Calculated maximum zone-centre phonon frequency without LO shift, minimum optical phonon frequency and volume per atom of crystals that contain arsenic

The maximum zone-centre phonon frequency without LO shift, minimum optical phonon frequency and volume per atom of 13 crystals that contain arsenic in this table come from PBEsol calculations in GPAW.

```
crystal,structure,"max. phonon at Γ, no LO shift (cm⁻¹)",min. optical phonon at Γ (cm⁻¹),volume per atom (Å³)
Cd2AsCl,P3m1,211.45,27,28.460
SrCdAsBr,Pmm2,220.89,37,29.835
CaInAs,P6_3/mmc,221.12,35,24.571
CdSnAsP,I2_12_12_1,318.98,47,26.362
In4AsP3,I-42m,328.43,60,25.935
Nb6As5P,C2,366.31,118,16.857
Al4Sb2AsP,I-42m,379.26,81,25.192
Al4Sb2AsP,Pmm2,386.90,61,25.194
Al4SbAs2P,I-42m,408.44,84,23.681
AlInAsP,Pmn2_1,409.47,37,23.913
Mg4As2Se,P-6m2,426.82,29,27.075
AlBiAsP,P3m1,443.92,33,27.155
InBAsP,P3m1,692.97,63,19.024
```

Volume per atom ranges from 16.857 Å³ for Nb6As5P to 29.835 Å³ for SrCdAsBr. Where the minimum optical phonon frequency is higher, the volume per atom is usually smaller.

An exception: SrCdAsBr has a higher minimum optical phonon frequency than Mg4As2Se (37 cm⁻¹ against 29 cm⁻¹), while its volume per atom is larger (29.835 Å³ against 27.075 Å³). The tendency also fails for CdSnAsP and CaInAs. With 47 cm⁻¹ against 35 cm⁻¹, CdSnAsP has the higher minimum optical phonon frequency, while its volume per atom is larger: 26.362 Å³ against 24.571 Å³. Split by whether they contain cadmium, the crystals give mean volume per atom values of 28.219 Å³ (3 crystals) and 23.860 Å³ (the rest). Not every crystal here is known to be makeable. Calculations of this kind cannot settle that, and some of these crystals exist only on paper.